This data set holds 13 sheets that contain scandium with their minimum direct gap and energy above the bulk, all calculated with PBE+D3(BJ) using GPAW.

| crystal | form | minimum direct gap (eV) | energy above the bulk (J/m²) |
|---|---|---|---|
| Sc2BiSbTe2Se4 | single layer | 1.40 | 0.5 |
| ScAgBr4 | single layer | 1.33 | 0.2 |
| ScBi2SbTe4Se2 | single layer | 1.19 | 0.4 |
| ScBiSb2Te6 | single layer | 1.17 | 0.4 |
| ScNbP2Br2 | 3 layers | 0.89 | 0.4 |
| ScInSe3 | single layer | 0.81 | 0.4 |
| ScBi2SbTe6 | 2 layers | 0.59 | 0.5 |
| ScBiSb2Te3Se3 | 2 layers | 0.56 | 0.5 |
| ScVAs2Br2 | 2 layers | 0.54 | 0.4 |
| ScSb3Te5Se | 2 layers | 0.42 | 0.5 |
| ScSb3Te4Se2 | 2 layers | 0.42 | 0.5 |
| ScAuSeS | single layer | 0.36 | 0.4 |
| Sc2Sb2Te5Se | single layer | 0.30 | 0.4 |

The energy above the bulk and the minimum direct gap showed no clear relation in this table. The 5 crystals that contain bismuth averaged 0.98 eV in minimum direct gap, while all other crystals averaged 0.63 eV.